## Crystals that contain oxygen compared by volume per atom, density and elastic constant C44

With LAK in VASP, we calculate the volume per atom, density and elastic constant C44 of 11 crystals that contain oxygen and list them below. We obtain the mean atomic mass from the formula alone, not from the calculations.

<table>
<tr><th>crystal</th><th>volume per atom (Å³)</th><th>density (g/cm³)</th><th>mean atomic mass (u)</th><th>C44 (GPa)</th></tr>
<tr><td>BeSeO4 (I-4)</td><td>12.854</td><td>3.272</td><td>25.33</td><td>36.01</td></tr>
<tr><td>TiO2 (fluorite)</td><td>9.441</td><td>4.682</td><td>26.62</td><td>53.88</td></tr>
<tr><td>KNbO3 (R3m)</td><td>13.384</td><td>4.466</td><td>36.00</td><td>29.24</td></tr>
<tr><td>MgSnO3 (cubic perovskite)</td><td>12.770</td><td>4.968</td><td>38.20</td><td>62.15</td></tr>
<tr><td>ZrO2 (fluorite)</td><td>11.295</td><td>6.039</td><td>41.07</td><td>64.40</td></tr>
<tr><td>ScInO3 (P3m1)</td><td>12.134</td><td>5.687</td><td>41.55</td><td>44.82</td></tr>
<tr><td>WO3 (ReO3 type)</td><td>13.894</td><td>6.927</td><td>57.96</td><td>72.03</td></tr>
<tr><td>BaSnO3 (cubic perovskite)</td><td>14.464</td><td>6.981</td><td>60.81</td><td>108.57</td></tr>
<tr><td>SrPbO3 (cubic perovskite)</td><td>15.645</td><td>7.277</td><td>68.56</td><td>50.38</td></tr>
<tr><td>HfO2 (fluorite)</td><td>10.873</td><td>10.715</td><td>70.16</td><td>68.16</td></tr>
<tr><td>HfPbO3 (cubic perovskite)</td><td>14.258</td><td>10.102</td><td>86.74</td><td>81.75</td></tr>
</table>

The elastic constant C44 is highest for BaSnO3 and lowest for KNbO3: 108.57 GPa against 29.24 GPa. Where the density is higher, the elastic constant C44 tends to be higher too.

SrPbO3 and ZrO2 break the tendency. The density is higher for SrPbO3 (7.277 g/cm³, against 6.039 g/cm³), while the elastic constant C44 is lower for SrPbO3 (50.38 GPa, against 64.40 GPa). With a density of 6.927 g/cm³ for WO3 and 6.981 g/cm³ for BaSnO3, the two are close. Their elastic constant C44 is not: 72.03 GPa and 108.57 GPa. We follow one element down its group in TiO2 53.88 GPa, ZrO2 64.40 GPa, HfO2 68.16 GPa. The elastic constant C44 rises at every step.